### Calculated change in volume per atom and maximum atomic spin moment for point defects in crystals that contain silicon

For this part of the report, 19 point defects in crystals that contain silicon were calculated with LDA in VASP, and their change in volume per atom and maximum atomic spin moment are given in the table.

| crystal | crystal structure | defect | change in volume (%) | max. spin moment of an atom (μB) |
|---|---|---|---|---|
| MgSiO3 | C2/m | N-doped, cell of 30 atoms | 1.1 | 0.504 |
| MgZnSi2O6 | R3 | In-doped, cell of 40 atoms | 3.7 | 0.081 |
| SiGeN2O | Cc | 16.7% Al | 1.2 | 0.122 |
| WSi2 | I4/mmm | 25% Cr | 0.5 | 1.409 |
| SnSiO4 | Pc | Al-doped, cell of 24 atoms | -1.5 | 0.372 |
| Si2GeO6 | C2 | Sb-doped, cell of 36 atoms | 3.7 | 0.225 |
| Si3N4 | I-43d | C-doped, cell of 28 atoms | 1.2 | 0.327 |
| Fe5SiB2 | I4/mcm | 5% Mn | 0.0 | 1.603 |
| Fe3Si | Fm-3m | Ge-doped, cell of 32 atoms | 0.7 | 2.311 |
| SiO2 | I-42d | Al-doped, +1% biaxial strain in the (001) plane, cell of 24 atoms | 3.2 | 0.127 |
| Si2GeN4 | P2_1/m | C-doped, cell of 28 atoms | 1.3 | 0.325 |
| Si2N2O | Cmc2_1 | F-doped, cell of 30 atoms | 2.2 | 0.123 |
| Fe2SiO4 | spinel | B-doped, cell of 28 atoms | -3.5 | 3.572 |
| SiGeO4 | Pc | Ga-doped, cell of 24 atoms | 2.4 | 0.157 |
| Na2SiO3 | Cmc2_1 | P-doped, cell of 36 atoms | 5.5 | 0.316 |
| Mg2SiGeO6 | R3 | Cu-doped, cell of 40 atoms | 0.1 | 0.610 |
| La2Si3O9 | P6_3/m | B-doped, cell of 28 atoms | -3.3 | 0.299 |
| Si2CO6 | C2 | 4.17% N | 0.6 | 0.513 |
| MnCo2Si | Heusler | 12.5% Fe | -0.3 | 2.729 |

Of all the crystals in the table, B-doped Fe2SiO4 had the largest maximum atomic spin moment (3.572 μB), and In-doped MgZnSi2O6 had the smallest maximum atomic spin moment (0.081 μB). When the crystals were compared, those with a larger change in volume per atom mostly had a smaller maximum atomic spin moment. An exception to this was Ge-doped Fe3Si: its change in volume per atom (0.7 %) was larger than that of B-doped La2Si3O9 (-3.3 %), but its maximum atomic spin moment (2.311 μB) was larger than that of B-doped La2Si3O9 (0.299 μB). A second departure from the tendency appeared for P-doped Na2SiO3 against SiGeN2O with 16.7% Al. The larger change in volume per atom belonged to P-doped Na2SiO3 (5.5 %, compared with 1.2 % for SiGeN2O with 16.7% Al), but the maximum atomic spin moment we calculated for P-doped Na2SiO3 (0.316 μB) is larger than that for SiGeN2O with 16.7% Al (0.122 μB).